For 16 crystals of four elements I calculated the density, mean nearest-neighbour distance and density of states near the Fermi level with revPBE, using SIESTA, and the following table sets out the results.

| crystal | structure | density (g/cm³) | mean nearest-neighbour distance (Å) | DOS within 0.2 eV of the Fermi level (states/eV per atom) |
|---|---|---|---|---|
| TiAlCoCu | Pmmm | 6.096 | 2.55 | 0.815 |
| ScTaNb2Mn2 | Imm2 | 8.642 | 2.68 | 0.738 |
| SrCoSO | Pmmm | 4.283 | 2.28 | 0.738 |
| TaNb2VN4 | R3m | 9.382 | 2.17 | 0.619 |
| CaLu2CrO6 | R-3 | 6.801 | 2.05 | 0.539 |
| Sr2HfMoN4 | C2/m | 7.588 | 2.30 | 0.502 |
| SrYIr4C4 | F222 | 11.218 | 2.19 | 0.501 |
| SrYPd4C4 | F222 | 7.116 | 2.19 | 0.495 |
| SrZnOsO4 | I4mm | 7.128 | 2.03 | 0.426 |
| ZrTi2TaN4 | P4mm | 8.171 | 2.13 | 0.419 |
| CoNiSiGe | P2_1/m | 7.001 | 2.32 | 0.415 |
| Ca2NbRuO6 | I4/m | 4.982 | 2.10 | 0.371 |
| SrTaZnO4 | I4mm | 6.429 | 2.05 | 0.324 |
| AuBiTeSe | R3m | 9.201 | 2.95 | 0.275 |
| Ba2ZrNbO6 | P4/mmm | 6.197 | 2.26 | 0.240 |
| Sr2ZrNbO6 | P4/mmm | 5.318 | 2.23 | 0.232 |

- If we sort the table by density of states near the Fermi level, Sr2ZrNbO6 comes at one end with 0.232 states/eV per atom and TiAlCoCu at the other with 0.815 states/eV per atom.
- Here density of states near the Fermi level and mean nearest-neighbour distance do not follow each other in any obvious way.
- The 3 crystals that contain zirconium have a mean density of states near the Fermi level of 0.297 states/eV per atom, the others one of 0.520 states/eV per atom.